The table below lists transverse speed of sound, minimum optical phonon frequency and shear modulus for 13 crystals of three elements. All values were calculated with PET-OMat-S in UPET.

| crystal | structure | transverse speed of sound (km/s) | min. optical phonon at Γ (cm⁻¹) | shear modulus (GPa) |
|---|---|---|---|---|
| VWN2 | P-3m1 | 4.498 | 174 | 232.52 |
| Hf6CN5 | C2/m | 3.308 | 104 | 147.68 |
| Hf2W3N5 | P-6m2 | 3.120 | 54 | 144.62 |
| ZrMo3N4 | C2/m | 3.348 | 56 | 94.20 |
| BaSnO3 | cubic perovskite | 3.566 | 118 | 87.34 |
| FeCo4Ni3 | P3m1 | 3.058 | 54 | 84.07 |
| TaNbW2 | Cmm2 | 2.138 | 82 | 71.05 |
| YIn3C3 | P6_3/mmc | 3.199 | 45 | 68.48 |
| Ti3Ni2Mo | P4/mmm | 2.560 | 90 | 45.04 |
| W3SiC4 | P-43m | 2.070 | 108 | 44.68 |
| In4NiPd | P4/mmm | 1.802 | 77 | 26.27 |
| GaInSb2 | P3m1 | 1.983 | 32 | 20.95 |
| YZnCu | Imm2 | 1.754 | 66 | 19.57 |

In most cases, a higher transverse speed of sound goes with a higher shear modulus. BaSnO3 and Hf6CN5 do not fit. With 3.566 km/s against 3.308 km/s, BaSnO3 has the higher transverse speed of sound. Its shear modulus, 87.34 GPa, is nonetheless lower than that of Hf6CN5, 147.68 GPa. VWN2 has the highest shear modulus in the table, at 232.52 GPa. YZnCu has the lowest, at 19.57 GPa. For crystals that contain nitrogen (4 of them), the average shear modulus is 154.75 GPa. For the others it is 51.94 GPa.